**Mean nearest-neighbour distance and surface energy of films that contain arsenic**

Data: mean nearest-neighbour distance and surface energy of 11 films that contain arsenic, each value calculated in UPET 0.3.1 with PET-OMAD-S.

| crystal | crystal structure | film | mean nearest-neighbour distance (Å) | surface energy (J/m²) |
|---|---|---|---|---|
| TaAs(100) | I4_1md | 5.1 Å | 2.571 | 2.46 |
| NiAs(10-10) | NiAs type | 12.6 Å | 2.378 | 0.91 |
| Al3GaAs3P(11-20) | R3m | 10.0 Å | 2.402 | 0.79 |
| SrPd2As2(100) | P4/nmm | 9.0 Å | 2.615 | 0.75 |
| AlIn4AsP4(11-20) | R3m | 6.2 Å | 2.480 | 0.71 |
| Ga2InAs2P(100) | I-4m2 | 8.1 Å | 2.433 | 0.63 |
| In3As2P(11-20) | P3m1 | 8.5 Å | 2.576 | 0.56 |
| Al3Ga2Sb3As2(010) | Cm | 4.3 Å | 2.499 | 0.53 |
| Ga3InSbAs3(010) | Cm | 10.4 Å | 2.493 | 0.52 |
| Ga3In2SbAs4(11-20) | R3m | 4.2 Å | 2.476 | 0.46 |
| GaInBAs3(11-20) | P3m1 | 3.9 Å | 2.247 | 0.33 |

Highest value of surface energy: TaAs(100), 2.46 J/m². Lowest value: GaInBAs3(11-20), 0.33 J/m². Between the mean nearest-neighbour distance and the surface energy there is no clear relation in this data. The mean nearest-neighbour distance is almost equal for TaAs(100) and In3As2P(11-20), at 2.571 Å and 2.576 Å. Their surface energy differs clearly: 2.46 J/m² against 0.56 J/m².